**Computed work function and mean nearest-neighbour distance for films with (111) faces**

The table collects the calculated work function and mean nearest-neighbour distance of 7 films with (111) faces, obtained with PBE as implemented in GPAW.

| crystal | crystal structure | film | work function (eV) | mean nearest-neighbour distance (Å) |
|---|---|---|---|---|
| Zr(111) | fcc | 5.1 Å | 4.113 | 2.98 |
| Li3MgZn4(111) | – | 14 Å, Mg at the surface | 3.106 | 2.63 |
| Cu3Au(111) | Cu3Au type | 8.7 Å | 4.824 | 2.63 |
| Li3Zn4Pd(111) | – | 14 Å, Pd at the surface | 4.575 | 2.53 |
| PdSe2(111) | Pa-3 | 7.2 Å | 5.425 | 2.52 |
| MnNi3(111) | Cu3Au type | 6.2 Å | 4.786 | 2.49 |
| Sn3F(111) | – | 12 Å, H-capped, F at the surface | 6.995 | 2.40 |

An inverse relation between mean nearest-neighbour distance and work function is seen: the crystals with a larger mean nearest-neighbour distance mostly show a smaller work function. An exception to this tendency is provided by Cu3Au(111) and Li3Zn4Pd(111): Cu3Au(111) has the larger mean nearest-neighbour distance of the two (2.63 Å against 2.53 Å), yet its work function (4.824 eV) is larger than that of Li3Zn4Pd(111) (4.575 eV). The work function is largest for Sn3F(111) (6.995 eV) and smallest for Li3MgZn4(111) (3.106 eV).